The calculated mean nearest-neighbour distance and formation energy of a set of crystals of space group Fd-3m

Using PBE in VASP 6.6.1, we calculated the mean nearest-neighbour distance and formation energy of 13 crystals of space group Fd-3m, and the results are collected in the table below. Mean atomic masses come straight from the formulae rather than from the calculations.

```
crystal   mean nearest-neighbour distance (Å)  formation energy (eV/atom)  mean atomic mass (u)
Si3N4                                   1.816                     −0.9520                  20.0
Ni3S4                                   2.217                     −0.3711                  43.5
NaGe                                    3.062                      0.0406                  47.8
NaTa2O6                                 2.128                     −2.3939                  53.4
Ta2Ge2O7                                2.066                     −2.1168                  56.3
CsW2C6                                  2.273                      1.5981                  63.6
Y2Pb2O7                                 2.292                     −1.8285                  64.0
La2Hf2O7                                2.162                     −3.6134                  67.9
KOs2S6                                  2.472                     −0.0694                  68.0
RbOs2S6                                 2.478                     −0.0820                  73.1
CsOs2S6                                 2.487                     −0.0968                  78.4
Hg2Os2O7                                2.035                     −0.7440                  81.2
Zr2Ag                                   2.874                      0.0404                  96.8
```

CsW2C6 has the highest formation energy in the table, 1.5981 eV/atom, and La2Hf2O7 the lowest formation energy, −3.6134 eV/atom. As a loose trend, the mean nearest-neighbour distance is larger in those crystals whose formation energy is higher.

One pair that breaks the pattern is Si3N4 and La2Hf2O7. Although Si3N4 has a higher formation energy (−0.9520 eV/atom, compared with −3.6134 eV/atom for La2Hf2O7), its mean nearest-neighbour distance is smaller (1.816 Å, compared with 2.162 Å). Where only one element changes, going down a group of the periodic table, the formation energy drops each time (KOs2S6 −0.0694 eV/atom, RbOs2S6 −0.0820 eV/atom, CsOs2S6 −0.0968 eV/atom).